For a first look at point defects in crystals that contain oxygen, the table shows the gap between filled and empty levels and maximum atomic spin moment of 9 of them, as calculated with revPBE in Quantum ESPRESSO 7.5. Keep in mind that the structures were first relaxed with PBEsol, and only then were the values calculated with another method.

```
crystal  crystal structure                                          defect  gap between filled and empty levels (eV)  max. spin moment of an atom (μB)
MnCr2O4             I4_1md                       S-doped, cell of 28 atoms                                      1.01                               3.8
LaCrO3                R-3c                      Ga-doped, cell of 40 atoms                                      1.47                               2.2
ZrO2              P4_2/nmc                    Zr vacancy, cell of 23 atoms                                      0.31                               0.6
SiGeO4                Cmmm  12.5% N, −1% biaxial strain in the (001) plane                                      0.17                               0.6
AlInO3                 R32                    In vacancy, cell of 39 atoms                                      0.04                               0.4
W3MoO12               P4mm       W vacancy (site 2 of 3), cell of 31 atoms                                      0.00                               0.3
Al2O3                 R-3c                       P-doped, cell of 40 atoms                                      0.92                               0.3
YAlO3                 R-3c                                          25% Cd                                      0.00                               0.1
KClO3                  R3m                      Ba-doped, cell of 35 atoms                                      0.00                               0.0
```

There is a tendency here: a larger gap between filled and empty levels usually goes along with a larger maximum atomic spin moment. P-doped Al2O3 and SiGeO4 with 12.5% N go against this. With 0.92 eV, P-doped Al2O3 has the larger gap between filled and empty levels (for SiGeO4 with 12.5% N it is 0.17 eV), but the maximum atomic spin moment of P-doped Al2O3, 0.3 μB, is smaller than that of SiGeO4 with 12.5% N, 0.6 μB.